# Calculated elastic constant C11, elastic constant C44 and bulk modulus for crystals of three elements

The table lists the elastic constant C11, elastic constant C44 and bulk modulus of 16 crystals of three elements, calculated with PET-OMAD-S in UPET 0.3.1.

| crystal | C11 (GPa) | C44 (GPa) | bulk modulus (GPa) |
|---|---|---|---|
| AlRh2W (P4/mmm) | 433.94 | 156.9 | 238.01 |
| V6PN2 (P312) | 327.21 | 130.5 | 222.36 |
| TiB12C2 (R-3m) | 448.49 | 148.2 | 208.75 |
| Ta3Al2W3 (R32) | 322.52 | 110.6 | 205.31 |
| MoSiGe (I4mm) | 338.88 | 142.5 | 185.83 |
| HfAlAu2 (Heusler) | 158.74 | 33.2 | 145.40 |
| PdPtTe2 (P-3m1) | 144.10 | 20.9 | 115.21 |
| SnSO (P2_13) | 146.12 | 24.9 | 105.69 |
| InAg2Au (P-3m1) | 137.51 | 43.8 | 103.49 |
| In2CS (R3m) | 133.95 | 20.2 | 70.52 |
| YGaGe (P-62m) | 94.31 | 37.8 | 70.26 |
| Sn2SeS (P4/mmm) | 78.14 | 8.9 | 47.76 |
| ZnPb2Te3 (P-3m1) | 55.13 | 20.6 | 45.05 |
| GaInSb2 (I-42d) | 63.71 | 29.2 | 44.54 |
| LiCdBi (half-Heusler) | 53.77 | 22.6 | 37.51 |
| LiMgSn (half-Heusler) | 51.53 | 12.0 | 35.49 |

AlRh2W has the highest bulk modulus in the table, 238.01 GPa, and LiMgSn has the lowest bulk modulus, 35.49 GPa. The bulk modulus and the elastic constant C11 tend to rise together: a higher bulk modulus usually comes with a higher elastic constant C11.

The tendency does not hold for AlRh2W and TiB12C2. Although AlRh2W has a higher bulk modulus (238.01 GPa against 208.75 GPa), its elastic constant C11 of 433.94 GPa is lower than the 448.49 GPa of TiB12C2. Averaged over the 3 crystals that contain aluminium, the bulk modulus is 196.24 GPa. For the rest it is 99.42 GPa.